# Crystals that contain niobium: volume per atom, minimum direct gap and density

This table contains volume per atom, minimum direct gap and density of 6 crystals that contain niobium. The values come from rev-vdW-DF2 calculations run in VASP.

| crystal | structure | volume per atom (Å³) | minimum direct gap (eV) | density (g/cm³) |
|---|---|---|---|---|
| K2TaNbO6 | R3m | 13.1 | 2.0 | 5.69 |
| NbSn2SbO6 | Pmm2 | 16.0 | 1.2 | 5.70 |
| NbS2Br2 | P-1 | 24.2 | 1.5 | 4.34 |
| NbCl3O | P-42_1m | 22.8 | 2.8 | 3.13 |
| NbAlTe4 | I222 | 34.7 | 0.6 | 5.02 |
| ScNbF8 | Amm2 | 12.1 | 4.1 | 3.99 |

Of all entries, NbAlTe4 shows the largest volume per atom (34.7 Å³) and ScNbF8 the smallest (12.1 Å³). The data show a tendency for volume per atom to decrease as minimum direct gap increases: entries with a larger minimum direct gap mostly have a smaller volume per atom. Compared with NbSn2SbO6, NbS2Br2 has a larger minimum direct gap (1.5 eV against 1.2 eV) but a larger volume per atom (24.2 Å³ against 16.0 Å³), contrary to the tendency.